# Longitudinal speed of sound and formation energy for a set of crystals that contain zinc

This section reports the longitudinal speed of sound and formation energy of 15 crystals that contain zinc. The values were computed at the LDA level using CP2K 2026.2.

| crystal | structure | longitudinal speed of sound (km/s) | formation energy (eV/atom) |
|---|---|---|---|
| Zn2Ge | antifluorite | 3.8 | 0.125 |
| ZnCdSn2Sb4 | I-4 | 3.7 | -0.011 |
| ZnSnSb2 | I-42d | 3.8 | -0.029 |
| ZnAg | WC type | 4.2 | -0.048 |
| ZnGa2SiAs4 | I-42m | 5.2 | -0.251 |
| ZnPb2Te2S | P-3m1 | 3.3 | -0.358 |
| Sc2ZnCd | Heusler | 4.9 | -0.363 |
| ZnHgSe2 | P6_3mc | 3.5 | -0.411 |
| ZnSn3S4 | Pm-3m | 4.6 | -0.435 |
| Zn2TeSe | I-42d | 4.2 | -0.543 |
| Zn4TeSe2S | I-42m | 4.6 | -0.667 |
| ZnSiN2 | R-3m | 8.5 | -0.726 |
| Zn5HgS6 | P3m1 | 4.9 | -0.810 |
| ZnSiN2 | P3m1 | 8.2 | -0.829 |
| ZnIn4CdO8 | F-43m | 5.7 | -1.679 |

A higher formation energy usually goes together with a lower longitudinal speed of sound in this table. ZnGa2SiAs4 and Zn2TeSe run against this tendency. ZnGa2SiAs4 has the higher formation energy (-0.251 eV/atom against -0.543 eV/atom), yet its longitudinal speed of sound is higher (5.2 km/s against 4.2 km/s). ZnAg and ZnHgSe2 form a second exception. ZnAg has the higher formation energy of the two, at -0.048 eV/atom against -0.411 eV/atom. Its longitudinal speed of sound, however, is higher than that of ZnHgSe2, at 4.2 km/s against 3.5 km/s. The 3 crystals that contain silicon have a mean longitudinal speed of sound of 7.3 km/s. For the others, the mean is 4.3 km/s.